### Calculated surface energy and band gap of films with (11-20) faces

The table lists the surface energy and band gap of 17 films with (11-20) faces, as calculated with PBEsol in Quantum ESPRESSO.

| crystal | crystal structure | film | surface energy (J/m²) | band gap (eV) |
|---|---|---|---|---|
| SrCa3O4(11-20) | R-3m | 8.6 Å | 1.48 | 1.975 |
| CdS(11-20) | wurtzite | 8.2 Å | 0.39 | 1.838 |
| Cd4As2S(11-20) | P3m1 | 4.4 Å | 0.21 | 1.806 |
| In5SbP4(11-20) | R3m | 4.2 Å | 0.48 | 1.612 |
| Na3LiS4(11-20) | P-6m2 | 6.5 Å | 0.39 | 1.171 |
| AlSb(11-20) | wurtzite | 10.9 Å | 0.58 | 1.065 |
| In3SbP2(11-20) | P3m1 | 8.6 Å | 0.49 | 0.994 |
| BaSrPI(11-20) | R3m | 6.9 Å | 0.64 | 0.739 |
| GaIn3N4(11-20) | R3m | 8.6 Å | 1.40 | 0.458 |
| Al3Ga2AsP4(11-20) | R3m | 5.8 Å | 0.96 | 0.353 |
| MgZnO2(11-20) | R-3m | 4.5 Å | 2.00 | 0.316 |
| Al5NiCuPt2(11-20) | P3m1 | 4.0 Å | 1.45 | 0.000 |
| CrB2(11-20) | P6/mmm | 4.4 Å | 2.91 | 0.000 |
| Co2PBr(11-20) | P-6m2 | 6.4 Å | 0.78 | 0.000 |
| TaP(11-20) | WC type | 13.1 Å | 2.87 | 0.000 |
| TiAs(11-20) | NiAs type | 9.0 Å | 1.62 | 0.000 |
| SnC(11-20) | P3m1 | 7.1 Å | 0.96 | 0.000 |

Where the surface energy is higher, the band gap is, as a rule, smaller. This tendency is not followed by SrCa3O4(11-20) and In3SbP2(11-20). Although SrCa3O4(11-20) has the higher surface energy (1.48 J/m² against 0.49 J/m²), its band gap is larger (1.975 eV against 0.994 eV). A mean surface energy of 0.33 J/m² is found for the 3 crystals that contain sulfur, compared with 1.33 J/m² for the remainder. The surface energy ranges from 0.21 J/m² for Cd4As2S(11-20) to 2.91 J/m² for CrB2(11-20).